Below are 7 hafnium vacancies with their maximum gap near the Fermi level and defect formation energy. All values were calculated with PBEsol using Quantum ESPRESSO.

```
crystal     crystal structure                                      defect  max. gap near the Fermi level (eV)  defect formation energy (eV)
Ba2SrHf3O9               Cmmm  Hf vacancy (site 1 of 2), cell of 29 atoms                                3.73                        17.527
Ba2ZrHfO6               Fm-3m                Hf vacancy, cell of 39 atoms                                3.66                        17.203
ZrHf3O8                 I-42m  Hf vacancy (site 1 of 2), cell of 23 atoms                                3.64                        17.097
Zr3HfO8                 P-4m2                Hf vacancy, cell of 47 atoms                                3.38                        16.861
HfTiO4                 Pmc2_1                Hf vacancy, cell of 23 atoms                                2.11                        15.307
HfSiC2                 P6_3mc                Hf vacancy, cell of 31 atoms                                0.40                         7.619
HfS2                        –         Hf vacancy, sheet, cell of 35 atoms                                0.50                         6.636
```

Values of defect formation energy range from 6.636 eV for the Hf vacancy in HfS2 to 17.527 eV for the Hf vacancy in Ba2SrHf3O9. The defect formation energy and the maximum gap near the Fermi level broadly move together: crystals with a higher defect formation energy generally have a larger maximum gap near the Fermi level. For the Hf vacancy in HfSiC2 and the Hf vacancy in HfS2 the order is different: the Hf vacancy in HfSiC2 has the higher defect formation energy (7.619 eV versus 6.636 eV), while its maximum gap near the Fermi level (0.40 eV) is smaller than that of the Hf vacancy in HfS2 (0.50 eV). The mean defect formation energy is 17.054 eV over the 3 crystals that contain zirconium and 11.772 eV over the remainder.

Energies are given for neutral defects, taking the pure elements as the source and sink of atoms.